# Computed volume per atom and longitudinal speed of sound for crystals of space group Pmn2_1

Runs in UPET 0.3.1 with PET-MAD-S 1.6 gave the volume per atom and longitudinal speed of sound of the 15 crystals of space group Pmn2_1 listed in the table.

```
crystal     volume per atom (Å³)  longitudinal speed of sound (km/s)
HgCdTe2                   35.400                                 2.9
HgCdSe2                   29.326                                 3.2
CdHgS2                    25.769                                 3.5
Mg2GaAgSe4                25.672                                 4.1
Ag3PSe4                   24.317                                 3.2
OsBiP                     19.326                                 4.7
Ag3Au3Sn2                 19.177                                 2.9
NbMoS4                    18.764                                 6.1
ZrPtGe2                   17.990                                 3.9
ZrTiSi2                   16.267                                 7.1
Hf2SiC                    16.147                                 5.0
GaBSbN                    14.756                                 5.9
PtIrSi2                   14.621                                 5.0
TiWO5                     13.085                                 6.1
GaAlN2                    10.895                                 8.6
```

The table showed a tendency for the volume per atom to be smaller in crystals whose longitudinal speed of sound was higher. CdHgS2 and Ag3Au3Sn2 were one exception. Although CdHgS2 had the higher longitudinal speed of sound (3.5 km/s, against 2.9 km/s for Ag3Au3Sn2), its volume per atom of 25.769 Å³ was larger than the 19.177 Å³ of Ag3Au3Sn2. Mean longitudinal speed of sound: 3.2 km/s for the 3 crystals that contain cadmium, 5.2 km/s for the others.